Calculated substitution energy, distance to the site's neighbours, density of states near the Fermi level and change in volume per atom of yttrium-doped crystals

The table lists substitution energy, distance to the site's neighbours, density of states near the Fermi level and change in volume per atom for 9 yttrium-doped crystals, all calculated with r2SCAN in the unnamed code.

```
crystal,crystal structure,defect,substitution energy (eV),mean distance to neighbours (Å),DOS within 0.4 eV of the Fermi level (states/eV per atom),change in volume (%)
W,bcc,"Y-doped, cell of 32 atoms",2.30,2.8273,0.399,1.45
Ru,hcp,"Y-doped, cell of 36 atoms",1.51,2.7804,0.834,2.10
ZrHfC,Pmn2_1,"Y-doped, cell of 24 atoms",1.10,2.4241,0.613,1.77
LuH2,fluorite,"Y-doped, cell of 24 atoms",-0.08,2.2211,0.186,1.61
ScS,rock salt,"Y-doped, cell of 54 atoms",-0.12,2.6866,0.506,0.76
BaPd2As2,I4/mmm,"Y-doped, cell of 25 atoms",-0.12,3.3868,0.412,-2.84
CeCo2Si2,I4/mmm,"Y-doped, cell of 25 atoms",-0.48,3.0779,0.939,-0.70
CaB3C3,R3m,"Y-doped, cell of 28 atoms",-1.04,2.7324,0.274,0.46
VO2,P4_2/mnm,"Y-doped, cell of 24 atoms",-1.58,2.1993,0.355,5.81
```

Y-doped W shows the highest substitution energy here (2.30 eV), Y-doped VO2 the lowest (-1.58 eV). In this table the substitution energy and the density of states near the Fermi level show no clear relation. The defects are neutral, and their energies are for atoms exchanged with the pure elements.